## Computed band gaps of crystals of space group P-43m that contain sulfur

We calculated the band gaps of 9 crystals of space group P-43m that contain sulfur with r2SCAN, using VASP 6.6.1, and collected the results in the table below. The calculations were carried out on structures relaxed with PBEsol. The column for mean atomic mass followed from the composition alone and did not depend on the calculations.

| crystal | band gap (eV) | mean atomic mass (u) |
|---|---|---|
| K3Li5S4 | 3.31 | 23 |
| Zn3CdS4 | 2.39 | 55 |
| Cd4S3O | 0.83 | 70 |
| Cd3HgS4 | 1.11 | 83 |
| Cd4TeS3 | 1.17 | 84 |
| Cs4SnS4 | 2.91 | 87 |
| Cd4Te3S | 1.09 | 108 |
| Hg4SeS3 | 0.00 | 122 |
| Hg4Se3S | 0.00 | 134 |

Averaged over the 3 crystals that contain mercury, the band gap was 0.37 eV. The remaining crystals averaged 1.95 eV. Crystals with a higher mean atomic mass mostly showed a smaller band gap. Against this tendency, the mean atomic mass of Cs4SnS4 (87 u) exceeded that of Cd4S3O (70 u), while the band gap of Cs4SnS4, at 2.91 eV, was larger than that of Cd4S3O, at 0.83 eV.